**Crystals of two elements and their calculated elastic constant C12, elastic constant C44, density and elastic constant C11**

Calculations with PBEsol in the unnamed plane-wave code supply the elastic constant C12, elastic constant C44, density and elastic constant C11 of 15 crystals of two elements, and these values make up the table below.

```
crystal    structure  C12 (GPa)  C44 (GPa)  density (g/cm³)  C11 (GPa)
TaW7           Im-3m     197.65      143.0             19.2      536.1
Ta3W5          Im-3m     196.17      101.1             18.7      445.8
V3Ni           Pm-3n     124.62       84.5              7.2      406.1
WP2            P-6m2      76.30       85.2              8.4      221.6
CoSb3           Im-3      42.67       53.7              7.8      205.0
In3Rh2         P-3m1     101.83       38.9              9.7      197.3
LiCu2      CdI2 type      79.29       23.7              6.3      184.6
NiSe2           Pa-3      74.49       46.3              7.3      181.2
BaPd5         P6/mmm      86.15       59.7              9.9      165.7
GdSb       rock salt      13.57       20.8              7.9      157.8
YZn2     cubic Laves      53.78       47.0              6.7      125.7
MgTe       rock salt      25.09       30.5              4.9       99.6
LaMg2    cubic Laves      25.81       19.1              3.8       61.4
In3Te4         Fd-3m      40.79       13.6              6.0       44.2
InCd           Fd-3m      51.28        5.4              7.9       40.8
```

A general tendency may be observed here: the higher the elastic constant C44, the higher, as a rule, the elastic constant C11. One exception is YZn2. Its elastic constant C44 of 47.0 GPa exceeds the 23.7 GPa of LiCu2, while its elastic constant C11, at 125.7 GPa, is lower than that of LiCu2, at 184.6 GPa. If we separate the 3 crystals that contain tungsten from the rest, we find a mean elastic constant C11 of 401.2 GPa for them and of 155.8 GPa for the others.